## Computed ionisation energy, band gap and electron affinity, films with (010) faces

I ran PBE calculations in CP2K 2026.2 for 12 films with (010) faces and collected their ionisation energy, band gap and electron affinity in the table below. Structure relaxation was done earlier, with PBEsol.

```
crystal	crystal structure	film	ionisation energy (eV)	band gap (eV)	electron affinity (eV)
LaY3O6(010)	Cm	3.7 Å	4.59	2.76	1.829
TiO2(010)	Pbcn	8.2 Å	7.11	2.63	4.482
ZrHfO4(010)	Pmmn	5.4 Å	4.83	2.59	2.240
BaSr4O5(010)	Immm	10.4 Å	3.42	2.46	0.957
GaAl3N4(010)	Cm	4.7 Å	5.38	1.89	3.497
Al4AsP3(010)	Cm	9.8 Å	5.59	0.93	4.665
AlAuS3(010)	Cc	11.3 Å	6.12	0.69	5.428
Si3GeF(010)	–	13 Å, H-capped, F at the surface	7.04	0.64	6.403
BiSbTe2Se(010)	Cm	8.5 Å	4.72	0.42	4.292
AlGa3As2P2(010)	Cm	5.9 Å	5.32	0.31	5.014
AlGaInAs3(010)	Imm2	6.2 Å	4.86	0.21	4.643
Y2Sc3N5(010)	Immm	7.0 Å	3.32	0.18	3.134
```

Of all entries, Si3GeF(010) comes out with the largest electron affinity (6.403 eV). The smallest electron affinity is that of BaSr4O5(010), at 0.957 eV. On the whole, the electron affinity is larger where the ionisation energy is higher. An exception is TiO2(010): its ionisation energy is higher than that of AlGa3As2P2(010) (7.11 eV against 5.32 eV), yet its electron affinity is smaller (4.482 eV against 5.014 eV). For ZrHfO4(010) I get an ionisation energy of 4.83 eV and for AlGaInAs3(010) one of 4.86 eV, so nearly the same. Their electron affinities, 2.240 eV and 4.643 eV, are clearly apart.